All values below come from MEAM calculations in LAMMPS 22 Jul 2025 and give the maximum shift of a host atom and outward shift of the neighbours of 8 point defects in crystals that contain silicon.

| crystal | crystal structure | defect | max. shift of a host atom (Å) | mean outward shift of neighbours (Å) |
|---|---|---|---|---|
| Si13C3 | Pm | Si vacancy (site 4 of 13), cell of 31 atoms | 0.1 | 0.0 |
| SiC | zinc blende | Si-on-C antisite, cell of 54 atoms | 0.2 | 0.2 |
| Si4C | R3m | Si vacancy (site 8 of 8), cell of 29 atoms | 0.4 | −0.2 |
| Si7C | Amm2 | Si vacancy (site 5 of 5), cell of 31 atoms | 0.5 | −0.4 |
| Si5C | C2/m | Si vacancy (site 4 of 5), cell of 23 atoms | 1.5 | −0.4 |
| Si5C3 | Pm | C vacancy (site 2 of 3), cell of 31 atoms | 1.3 | −0.2 |
| Si3C | P3m1 | Si vacancy (next to 1 C), cell of 35 atoms | 0.4 | −0.2 |
| Si2C3 | I-4m2 | C vacancy (site 4 of 4), cell of 49 atoms | 0.2 | −0.2 |

The maximum shift of a host atom is largest for the Si vacancy in Si5C, at 1.5 Å, and smallest for the Si vacancy in Si13C3, at 0.1 Å. Across the table, maximum shifts of a host atom and outward shifts of the neighbours mostly move in opposite directions. Not every pair follows the rule. The maximum shift of a host atom of the Si-on-C antisite in SiC is larger than that of the Si vacancy in Si13C3, 0.2 Å against 0.1 Å, yet its outward shift of the neighbours, 0.2 Å, is larger than that of the Si vacancy in Si13C3, 0.0 Å.